Crystals of four elements, computed elastic constant C33, mean nearest-neighbour distance and elastic constant C12

For 7 crystals of four elements, the elastic constant C33, mean nearest-neighbour distance and elastic constant C12 were calculated in MACE with MACE-MPA-0. The results are tabulated here.

\begin{tabular}{lrrrr}
\hline
crystal & structure & C33 (GPa) & mean nearest-neighbour distance (Å) & C12 (GPa) \\
\hline
Cs2SnPbCl6 & P4/mmm & 48 & 3.067 & 9.17 \\
NaYBiI & P4/mmm & 55 & 3.168 & 39.72 \\
La2TiCoS6 & P4/mmm & 134 & 2.464 & 78.05 \\
Cd6PtRuC2 & P4/mmm & 138 & 2.421 & 75.33 \\
MgZn8CdO10 & P3m1 & 194 & 2.011 & 99.89 \\
VCo2Pt2Ge & P-6m2 & 299 & 2.450 & 255.12 \\
Zr3Ta2CrC6 & P3m1 & 508 & 2.239 & 159.39 \\
\hline
\end{tabular}

MgZn8CdO10 sits at the bottom in mean nearest-neighbour distance with 2.011 Å. NaYBiI sits at the top with 3.168 Å. A larger mean nearest-neighbour distance mostly goes with a lower elastic constant C33 in this table. NaYBiI has a larger mean nearest-neighbour distance than Cs2SnPbCl6 (3.168 Å against 3.067 Å). Its elastic constant C33 is nevertheless higher: 55 GPa against 48 GPa.